Each row is one of 13 arsenic interstitials in crystals that contain arsenic, with its calculated maximum shift of a host atom and defect formation energy. The method was SevenNet-l3i5, and the program was SevenNet.

| crystal | crystal structure | defect | max. shift of a host atom (Å) | defect formation energy (eV) |
|---|---|---|---|---|
| CdAs2 | I4_122 | As interstitial, cell of 25 atoms | 0.90 | 0.796 |
| In2SbAs | P-4m2 | As interstitial, cell of 33 atoms | 1.30 | 1.501 |
| Al2SbAs | P3m1 | As interstitial, cell of 37 atoms | 1.33 | 1.504 |
| AlGa4As5 | Cm | As interstitial, cell of 31 atoms | 1.22 | 2.417 |
| RbZn4As3 | P4/mmm | As interstitial, cell of 33 atoms | 1.14 | 1.214 |
| GaIn3As3P | Amm2 | As interstitial, cell of 33 atoms | 1.30 | 1.994 |
| AlAs | zinc blende | As interstitial, cell of 33 atoms | 1.24 | 3.483 |
| AlIn6As7 | I-4m2 | As interstitial, cell of 29 atoms | 0.80 | 2.104 |
| TaSiAs | P4/nmm | As interstitial, cell of 25 atoms | 2.22 | 3.978 |
| InAs | zinc blende | As interstitial, cell of 33 atoms | 1.30 | 1.898 |
| AlGaAsP | Pmm2 | As interstitial, cell of 33 atoms | 1.17 | 2.646 |
| SrNi2As2 | I4/mmm | As interstitial, +1.2% biaxial strain in the (001) plane, cell of 26 atoms | 1.14 | 1.953 |
| Al3In3AsP5 | P3m1 | As interstitial, cell of 37 atoms | 1.26 | 2.118 |

Across these rows, maximum shift of a host atom and defect formation energy vary without a clear pattern. The As interstitial in TaSiAs has the largest maximum shift of a host atom in the table, 2.22 Å. The As interstitial in AlIn6As7 has the smallest maximum shift of a host atom, 0.80 Å.

Neutral defects only. Each energy assumes atoms are exchanged with the pure elements.